For 11 crystals of space group Pm that contain phosphorus, the effective electron mass and band gap given below were calculated at the mBJ level using VASP. Prior to these calculations, all structures were relaxed using r2SCAN.

```
crystal	electron mass (mₑ)	band gap (eV)
Al4Ga2As3P3	0.395	2.033
Al6As5P	0.350	2.092
Al8Sb3As2P3	0.334	1.330
Al4PN3	0.302	1.504
Al3GaPN3	0.284	1.373
Al2Ga2PN3	0.261	1.036
Al6Sb5P	0.249	1.219
Al6Sb3As2P	0.243	1.347
AlGa3PN3	0.217	0.838
Al5In3Sb3As2P3	0.163	0.726
In2AsP	0.077	0.996
```

The largest effective electron mass in the table belongs to Al4Ga2As3P3 (0.395 mₑ). The smallest belongs to In2AsP (0.077 mₑ). A larger band gap is, for the most part, accompanied by a larger effective electron mass. The tendency does not hold for Al3GaPN3 and Al8Sb3As2P3. Although Al3GaPN3 has a larger band gap (1.373 eV, against 1.330 eV for Al8Sb3As2P3), its effective electron mass of 0.284 mₑ is smaller than the 0.334 mₑ of Al8Sb3As2P3. A further exception concerns Al6Sb3As2P and Al2Ga2PN3. Al6Sb3As2P has the larger band gap (1.347 eV against 1.036 eV), yet its effective electron mass (0.243 mₑ) is smaller than that of Al2Ga2PN3 (0.261 mₑ).